**Crystals of three elements: elastic constant C13, formation energy and bulk modulus**

Below, 10 crystals of three elements are compared by their elastic constant C13, formation energy and bulk modulus. Every entry is a calculated result, obtained with rVV10 in the unnamed plane-wave code.

| crystal | structure | C13 (GPa) | formation energy (eV/atom) | bulk modulus (GPa) |
|---|---|---|---|---|
| ScSiTe3 | P-31m | 12.8 | −0.6426 | 28.0 |
| In2SeS | P6_3mc | 14.9 | −0.5413 | 29.2 |
| TiInP2 | P4/mmm | 44.1 | −0.3010 | 91.2 |
| Bi2TeSe2 | R-3m | 25.7 | −0.3002 | 37.6 |
| Mo4Te7Se | P3m1 | 14.4 | −0.2202 | 41.3 |
| Ga2Te2Se | R-3m | 28.7 | −0.1997 | 41.6 |
| ReSeS | R3m | 34.7 | −0.1885 | 45.5 |
| ZnCN2 | R-3m | 75.3 | −0.0920 | 112.2 |
| CoCuSe2 | P-4m2 | 19.2 | −0.0534 | 31.2 |
| ReTeSe | P-3m1 | 19.7 | 0.1479 | 39.0 |

The elastic constant C13 ranges from 12.8 GPa for ScSiTe3 to 75.3 GPa for ZnCN2. In general, the bulk modulus rises with the elastic constant C13, though not in every case.

The tendency does not hold for Bi2TeSe2 and Mo4Te7Se. Of the two, Bi2TeSe2 has the higher elastic constant C13, at 25.7 GPa compared with 14.4 GPa. Its bulk modulus, however, is lower: 37.6 GPa compared with 41.3 GPa. Averaged over the 7 crystals that contain selenium, the elastic constant C13 is 22.5 GPa. The remaining crystals average 44.1 GPa.